# Films with (11-20) faces and their minimum direct gap and ionisation energy

Here are 7 films with (11-20) faces, and for each one we've got the minimum direct gap and ionisation energy, computed with HISS using the unnamed plane-wave code. For the structures, we started from ones relaxed with HSE06.

```
crystal            crystal structure   film  minimum direct gap (eV)  ionisation energy (eV)
ZnAlPS(11-20)                    R3m  9.6 Å                     3.08                    6.63
In2O3(11-20)                    R-3c  8.3 Å                     2.92                    8.16
ZnTe(11-20)                   P6_422  5.0 Å                     2.22                    5.59
Al2Ga3SbP4(11-20)                R3m  3.9 Å                     2.83                    6.25
MgZn2P2(11-20)                 P-3m1  3.9 Å                     2.47                    5.63
RbGaSbH(11-20)                  P3m1  8.7 Å                     2.38                    4.58
MgTiO3(11-20)                    R3c  5.1 Å                     5.83                    8.35
```

There's a general trend here: the larger the minimum direct gap, the higher the ionisation energy, more or less. One exception is ZnAlPS(11-20) against In2O3(11-20): ZnAlPS(11-20) has the larger minimum direct gap (3.08 eV versus 2.92 eV), but its ionisation energy is lower, 6.63 eV versus 8.16 eV. The largest minimum direct gap in the table belongs to MgTiO3(11-20), at 5.83 eV, and the smallest to ZnTe(11-20), at 2.22 eV.